The maximum atomic spin moments of 10 crystals of three elements follow. They were calculated with the unnamed plane-wave code, using r2SCAN+rVV10. Structures: relaxed first with PBE, a separate method. The mass column needs no calculation. The formula fixes it.

| crystal | structure | max. spin moment of an atom (μB) | mean atomic mass (u) |
|---|---|---|---|
| CaMnSe2 | I4_1/amd | 4.472 | 63.24 |
| MnZnF4 | P4/mmm | 4.389 | 32.72 |
| MnHgSe2 | Cm | 4.282 | 103.37 |
| SrMnF4 | I4/mcm | 4.175 | 36.43 |
| MnPtF6 | R-3 | 4.014 | 45.50 |
| FeSiO3 | C2/c | 3.437 | 26.39 |
| MnFe6Co | I4/mmm | 3.070 | 56.12 |
| Fe3Mo3N | Fd-3m | 2.517 | 67.06 |
| Ni3Cu3Ir2 | P2/c | 0.797 | 93.89 |
| YTiO3 | Pnma | 0.661 | 36.95 |

There is no clear link between the mean atomic mass and the maximum atomic spin moment in these data. The mean maximum atomic spin moment is 4.067 μB for the 6 crystals that contain manganese, and 1.853 μB for the rest.